**Calculated formation energy, density and volume per atom of crystals that contain tin**

The table below lists the formation energy, density and volume per atom of 9 crystals that contain tin, as they were calculated with rVV10 in the unnamed plane-wave code. The mean atomic mass listed in the table followed from the formula alone, not from the calculations.

<table>
<tr><th>crystal</th><th>structure</th><th>mean atomic mass (u)</th><th>formation energy (eV/atom)</th><th>density (g/cm³)</th><th>volume per atom (Å³)</th></tr>
<tr><td>TaVSn2TeSeS6</td><td>P3m1</td><td>72.4</td><td>-0.608</td><td>5.2</td><td>23.154</td></tr>
<tr><td>Ge4Sn2Pb2SeS7</td><td>Cm</td><td>77.9</td><td>-0.508</td><td>5.3</td><td>24.592</td></tr>
<tr><td>Sn5Pb3O8</td><td>P4mm</td><td>83.9</td><td>-1.357</td><td>7.1</td><td>19.548</td></tr>
<tr><td>NiCuAgSn</td><td>Pmmm</td><td>87.2</td><td>0.064</td><td>9.2</td><td>15.793</td></tr>
<tr><td>Ge6Sn2Te3Se5</td><td>Pm</td><td>90.7</td><td>-0.234</td><td>5.4</td><td>27.844</td></tr>
<tr><td>W2Sn2TeSe3S4</td><td>P3m1</td><td>91.5</td><td>-0.239</td><td>6.6</td><td>22.969</td></tr>
<tr><td>TaGeSnC</td><td>R3m</td><td>96.1</td><td>0.328</td><td>7.7</td><td>20.685</td></tr>
<tr><td>Sn2Te5SeC</td><td>P3m1</td><td>107.4</td><td>0.370</td><td>6.1</td><td>29.428</td></tr>
<tr><td>CuAgAuSn</td><td>Pmmm</td><td>121.8</td><td>0.042</td><td>11.0</td><td>18.401</td></tr>
</table>

- The largest volume per atom in the table was that of Sn2Te5SeC, 29.428 Å³, and the smallest was that of NiCuAgSn, 15.793 Å³.
- As a tendency, the volume per atom decreased across the table as the density increased.
- One exception was Sn2Te5SeC: its density was higher than that of TaVSn2TeSeS6 (6.1 g/cm³ against 5.2 g/cm³), yet its volume per atom, 29.428 Å³, was larger than the 23.154 Å³ of TaVSn2TeSeS6.
- The higher density of Sn2Te5SeC came from its heavier atoms. Their mean mass of 107.4 u exceeded the 72.4 u of TaVSn2TeSeS6 by enough to outweigh the larger volume per atom of Sn2Te5SeC, as density is the mean atomic mass divided by that volume.

These calculations said nothing about whether all the crystals could actually be made, and several existed only on paper.